# Films that contain tellurium compared by ionisation energy, electron affinity and band gap

The table below lists the calculated ionisation energy, electron affinity and band gap of 14 films that contain tellurium. All values were obtained with r2SCAN in VASP. Structural relaxation had been done separately, with PBEsol, prior to the calculations reported here.

| crystal | crystal structure | film | ionisation energy (eV) | electron affinity (eV) | band gap (eV) |
|---|---|---|---|---|---|
| IrSbTe(100) | Pca2_1 | 6.4 Å | 5.0 | 4.4 | 0.6 |
| GeTe(11-20) | R3m | 10.4 Å | 4.8 | 4.2 | 0.6 |
| Pb3TeSe2(010) | P2_1/m | 6.6 Å | 4.6 | 4.0 | 0.7 |
| GeSn2Te2S(11-20) | P3m1 | 8.4 Å | 4.7 | 4.0 | 0.8 |
| Ge3TeSeS(010) | Cm | 9.9 Å | 4.8 | 4.1 | 0.7 |
| Zn4TeS3(11-20) | P3m1 | 7.8 Å | 5.7 | 3.2 | 2.5 |
| Sn4Pb2Te3Se3(110) | P2/m | 11.3 Å | 4.6 | 4.2 | 0.4 |
| PbTe(001) | rock salt | 19.3 Å | 4.7 | 3.5 | 1.2 |
| MgTe(10-10) | wurtzite | 15.8 Å | 6.1 | 3.1 | 3.1 |
| MgCdTe2(110) | I-42d | 11.4 Å | 5.8 | 3.4 | 2.4 |
| TeSe5(100) | C2 | 5.3 Å | 6.0 | 5.4 | 0.6 |
| MgZn2Cd2Te5(010) | Imm2 | 6.7 Å | 5.4 | 3.5 | 1.8 |
| Sn2Sb2Te4Se(010) | Cm | 6.1 Å | 4.3 | 3.7 | 0.6 |
| BiSbTe4(010) | C2/m | 9.2 Å | 4.2 | 4.0 | 0.2 |

The band gap and the electron affinity tend to move in opposite directions: a larger band gap usually comes with a smaller electron affinity. An exception is found in IrSbTe(100) and BiSbTe4(010). The band gap is 0.6 eV for IrSbTe(100) and 0.2 eV for BiSbTe4(010), so IrSbTe(100) has the larger band gap, while its electron affinity, 4.4 eV, is larger than that of BiSbTe4(010), 4.0 eV. Averaged over the 3 crystals that contain magnesium, the band gap is 2.4 eV. For the remaining crystals the average is 0.8 eV. At the upper end of the band gap column stands MgTe(10-10) with 3.1 eV. At the lower end stands BiSbTe4(010) with 0.2 eV.